## Calculated Poisson's ratio, elastic constant C33 and maximum zone-centre phonon frequency without LO shift of crystals that contain hafnium

8 crystals that contain hafnium listed. Their Poisson's ratio, elastic constant C33 and maximum zone-centre phonon frequency without LO shift were calculated with SevenNet-l3i5, run in SevenNet.

| crystal | structure | Poisson's ratio | C33 (GPa) | max. phonon at Γ, no LO shift (cm⁻¹) |
|---|---|---|---|---|
| HfTi2Pb3O9 | P4mm | 0.30 | 34.0 | 871 |
| Ba3HfO5 | I4/mcm | 0.28 | 107.2 | 749 |
| Hf5Al2C3 | R-3m | 0.28 | 208.1 | 646 |
| Ba3Zr2HfO9 | P-3m1 | 0.25 | 260.8 | 770 |
| HfVO4 | I4_1md | 0.31 | 278.7 | 797 |
| Ba2HfNbO6 | P4/mmm | 0.28 | 285.6 | 643 |
| HfCrN2 | P-6 | 0.40 | 423.9 | 605 |
| Hf2NbAlN4 | I-4m2 | 0.36 | 527.2 | 554 |

Hf2NbAlN4 has the highest elastic constant C33 in the table, 527.2 GPa. HfTi2Pb3O9 has the lowest, 34.0 GPa. Crystals with a higher elastic constant C33 mostly have a lower maximum zone-centre phonon frequency without LO shift. Not without exceptions.

Not all pairs follow. For HfVO4, elastic constant C33 is 278.7 GPa and maximum zone-centre phonon frequency without LO shift is 797 cm⁻¹. For Ba3HfO5, elastic constant C33 is 107.2 GPa and maximum zone-centre phonon frequency without LO shift is 749 cm⁻¹. So the higher elastic constant C33 comes with the higher maximum zone-centre phonon frequency without LO shift here. 5 crystals contain oxygen. Their mean elastic constant C33 is 193.3 GPa. The others average 386.4 GPa.